Below are the band gap, maximum zone-centre phonon frequency without LO shift and density of 6 crystals of space group P4mm that contain oxygen. Each value was computed with PBE in the unnamed code.

| crystal | band gap (eV) | max. phonon at Γ, no LO shift (cm⁻¹) | density (g/cm³) |
|---|---|---|---|
| WSO6 | 1.44 | 1242 | 5.02 |
| CrMoO6 | 0.00 | 1027 | 3.36 |
| WMoO6 | 0.20 | 986 | 5.38 |
| AlCuO2 | 0.00 | 788 | 4.60 |
| CoSbO3 | 0.00 | 586 | 6.59 |
| Zr2Ge2TeO | 0.00 | 320 | 6.89 |

The maximum zone-centre phonon frequency without LO shift is highest for WSO6 (1242 cm⁻¹) and lowest for Zr2Ge2TeO (320 cm⁻¹). In most of the table, where the density is higher, the maximum zone-centre phonon frequency without LO shift is lower. WSO6 and CrMoO6 run against this tendency. Although the density of WSO6 is higher, 5.02 g/cm³ as against 3.36 g/cm³, its maximum zone-centre phonon frequency without LO shift (1242 cm⁻¹) is higher than that of CrMoO6 (1027 cm⁻¹).